### A table of density and volume per atom for crystals of the Cu3Au type that contain ruthenium

The values in the following table, the density and volume per atom of 7 crystals of the Cu3Au type that contain ruthenium, were obtained from PBE calculations in SIESTA 5.4.2. The column with the mean atomic mass comes from the formula of each crystal, not from the calculations.

| crystal | density (g/cm³) | volume per atom (Å³) | mean atomic mass (u) |
|---|---|---|---|
| Ir3Ru | 19.662 | 14.3 | 169.43 |
| PtRu3 | 14.570 | 14.2 | 124.57 |
| IrRu3 | 14.663 | 14.0 | 123.86 |
| Ru3W | 14.026 | 14.4 | 121.76 |
| TaRu3 | 13.547 | 14.8 | 121.04 |
| Ru3Mo | 11.563 | 14.3 | 99.79 |
| NbRu3 | 11.101 | 14.8 | 99.03 |

Crystals with a higher density tend to have a smaller volume per atom. Not every pair fits, however. Compared with PtRu3, Ir3Ru has the higher density, 19.662 g/cm³ against 14.570 g/cm³, and still its volume per atom of 14.3 Å³ is larger than the 14.2 Å³ of PtRu3. The higher density of Ir3Ru compared with PtRu3 comes entirely from the mass of its atoms. Its volume per atom is in fact larger, but its mean atomic mass of 169.43 u, against 124.57 u for PtRu3, more than makes up for this, as density is mass per atom divided by volume per atom.